# Worked example: density and mean nearest-neighbour distance of crystals that contain molybdenum

Below you will find 9 crystals that contain molybdenum, together with their density and mean nearest-neighbour distance. These numbers were calculated using VASP and r2SCAN. The mean atomic mass is fixed by the formula alone, so it does not depend on the calculations.

| crystal | structure | mean atomic mass (u) | density (g/cm³) | mean nearest-neighbour distance (Å) |
|---|---|---|---|---|
| SrMoSe4 | I4_1/a | 83.2 | 4.597 | 2.468 |
| Ti5MoN6 | C2/m | 34.9 | 6.033 | 2.097 |
| TiMoSeS | P3m1 | 63.7 | 6.736 | 2.483 |
| CoMoSi | half-Heusler | 61.0 | 7.238 | 2.389 |
| ReMoTe2S2 | Imm2 | 100.2 | 7.506 | 2.493 |
| VMo3 | Fm-3m | 84.7 | 9.346 | 2.694 |
| Hf2NbMoN4 | P-6m2 | 75.2 | 11.459 | 2.209 |
| W3Mo5 | Cmm2 | 128.9 | 13.543 | 2.734 |
| TaPt2Mo | Pmm2 | 166.8 | 17.664 | 2.767 |

The largest mean nearest-neighbour distance in this table is that of TaPt2Mo, 2.767 Å, while the smallest is that of Ti5MoN6, 2.097 Å. The mean atomic mass and the mean nearest-neighbour distance tend to rise together in this table, although not without exception. Compare SrMoSe4 with TiMoSeS. Although SrMoSe4 has the higher mean atomic mass of the two (83.2 u and 63.7 u), its mean nearest-neighbour distance of 2.468 Å is smaller than the 2.483 Å of TiMoSeS.